The band gaps in this table come from r2SCAN calculations in GPAW and cover 9 crystals of space group R3m that contain carbon. All structures come from an earlier relaxation with PBE. The mean atomic mass is not a calculated result. It follows from the formula.

| crystal | band gap (eV) | mean atomic mass (u) |
|---|---|---|
| TaVMoC2 | 0.0 | 70.4 |
| VTlC2 | 0.4 | 69.8 |
| HfSiC2 | 1.6 | 57.6 |
| VInC2 | 0.7 | 47.4 |
| TiVMoC2 | 0.0 | 43.8 |
| Si6SnC | 0.0 | 37.4 |
| VGaC2 | 0.6 | 36.2 |
| Si2GeC | 0.0 | 35.2 |
| VAlC2 | 0.9 | 25.5 |

VAlC2 0.9 eV, VGaC2 0.6 eV, VInC2 0.7 eV, VTlC2 0.4 eV: here the band gap shows no steady trend down the group. Mean atomic mass does not follow band gap in any obvious way in these data.